Results for films that contain sulfur: ionisation energy, band gap and electron affinity

For 9 films that contain sulfur, the ionisation energy, band gap and electron affinity were calculated with PBEsol using PySCF. The results are given in the table below. Structural relaxation had been carried out beforehand with r2SCAN, and those structures were used without change.

| crystal | crystal structure | film | ionisation energy (eV) | band gap (eV) | electron affinity (eV) |
|---|---|---|---|---|---|
| Cd3Se2S(010) | Cmc2_1 | 3.7 Å | 5.711 | 1.9 | 3.8 |
| PtS(101) | P4_2/mmc | 12.1 Å | 5.284 | 0.3 | 5.0 |
| Li2S(110) | antifluorite | 10.1 Å | 5.613 | 3.5 | 2.1 |
| Cd2SeS(10-10) | P6_3mc | 11.0 Å | 5.609 | 0.9 | 4.7 |
| ZnPbS2(11-20) | R3m | 5.8 Å | 5.376 | 1.7 | 3.7 |
| PbSnS2(010) | Amm2 | 10.2 Å | 4.826 | 0.9 | 4.0 |
| SnPb4Se3S2(11-20) | R-3m | 8.5 Å | 4.413 | 0.9 | 3.5 |
| KInS2(11-20) | R-3m | 3.9 Å | 5.224 | 2.6 | 2.6 |
| Zr2HfS6(10-10) | P-3m1 | 8.1 Å | 6.566 | 1.2 | 5.3 |

When the crystals were compared pairwise, the one with the larger electron affinity usually had the smaller band gap. An exception was Cd3Se2S(010), whose electron affinity of 3.8 eV exceeded the 3.5 eV of SnPb4Se3S2(11-20), while its band gap of 1.9 eV was larger than the 0.9 eV of SnPb4Se3S2(11-20). Zr2HfS6(10-10) and Cd2SeS(10-10) were also an exception: Zr2HfS6(10-10) had the larger electron affinity (5.3 eV against 4.7 eV), yet its band gap was larger than that of Cd2SeS(10-10) (1.2 eV against 0.9 eV). Of the crystals in the table, Li2S(110) had the largest band gap (3.5 eV) and PtS(101) the smallest band gap (0.3 eV).